## Table of mean nearest-neighbour distance, electron affinity and minimum direct gap for films with (100) faces

Here we compare 13 films with (100) faces. For each one the table gives the mean nearest-neighbour distance, electron affinity and minimum direct gap. The values come from r2SCAN+D3(BJ) calculations in the unnamed code.

```
crystal,crystal structure,film,mean nearest-neighbour distance (Å),electron affinity (eV),minimum direct gap (eV)
SnO2(100),rutile,9.7 Å,2.0255,6.19,2.3
V2O5(100),Pmmn,7.1 Å,1.6619,5.71,2.4
AlGa4P5(100),Imm2,5.8 Å,2.3289,4.99,1.0
ZrSO(100),P4/nmm,14.4 Å,2.3176,4.49,1.6
AlGa2P3(100),Imm2,11.7 Å,2.3321,4.22,1.8
LaSbO4(100),Pbcn,8.1 Å,2.0144,3.73,3.2
ZnO(100),P4_2/mnm,5.5 Å,1.8597,3.64,1.8
ZnP2(100),Pna2_1,4.6 Å,2.2128,3.39,2.1
La4S3N2(100),Pnnm,10.2 Å,2.5224,3.18,1.5
BaCdPF(100),P4/nmm,10.9 Å,2.5836,2.53,1.4
LaScO3(100),Pnma,8.6 Å,2.1157,1.86,4.1
ZrHfO4(100),Pmmn,8.9 Å,2.0537,1.77,3.6
SrO2(100),Cmcm,5.2 Å,1.8201,1.16,3.0
```

Crystals with a larger minimum direct gap mostly have a smaller mean nearest-neighbour distance. An exception is LaScO3(100) against V2O5(100): LaScO3(100) has the larger minimum direct gap of the two (4.1 eV against 2.4 eV), yet its mean nearest-neighbour distance of 2.1157 Å is larger than that of V2O5(100) (1.6619 Å).